## Memo on longitudinal speed of sound and elastic constant C33 of crystals that contain tin

I ran PBEsol calculations in the unnamed plane-wave code for 16 crystals that contain tin and collected their longitudinal speed of sound and elastic constant C33 in the table below.

| crystal | longitudinal speed of sound (km/s) | C33 (GPa) |
|---|---|---|
| RbSn2AsBr2 (P-6m2) | 3.13 | 62 |
| ZnSnAsP (R3m) | 4.54 | 114 |
| CdSn4Te5 (I4) | 3.45 | 122 |
| TiSnPb2O6 (P4mm) | 4.74 | 127 |
| Si7Sn5 (P3m1) | 5.00 | 130 |
| Ge3Sn2C (P3m1) | 4.54 | 154 |
| InAu2Sn (P-6m2) | 3.20 | 156 |
| Si5Sn (P3m1) | 6.58 | 166 |
| Sc2FeGe2Sn4 (I4/mmm) | 4.26 | 166 |
| CuAuSn2 (P-6m2) | 3.61 | 170 |
| Nb4Sn3 (I4/mmm) | 5.26 | 231 |
| Cu3Pd3Sn2 (P-6m2) | 4.54 | 254 |
| Mg3ZnSn2O8 (R-3m) | 6.70 | 273 |
| Ba3Ti2SnO9 (P-3m1) | 6.91 | 320 |
| Ge5SnN8 (R-3m) | 7.90 | 467 |
| SnSiO4 (P-42_1m) | 8.24 | 551 |

In general, a higher elastic constant C33 goes with a higher longitudinal speed of sound in this set, with some exceptions. Not every crystal fits. Compared with ZnSnAsP, InAu2Sn has a higher elastic constant C33 (156 GPa versus 114 GPa) but a lower longitudinal speed of sound (3.20 km/s versus 4.54 km/s). I split the table into the 4 crystals that contain oxygen and the remainder. The mean longitudinal speed of sound is 6.65 km/s in the first group and 4.67 km/s in the second. Of all entries, SnSiO4 shows the highest longitudinal speed of sound (8.24 km/s), while RbSn2AsBr2 shows the lowest longitudinal speed of sound (3.13 km/s).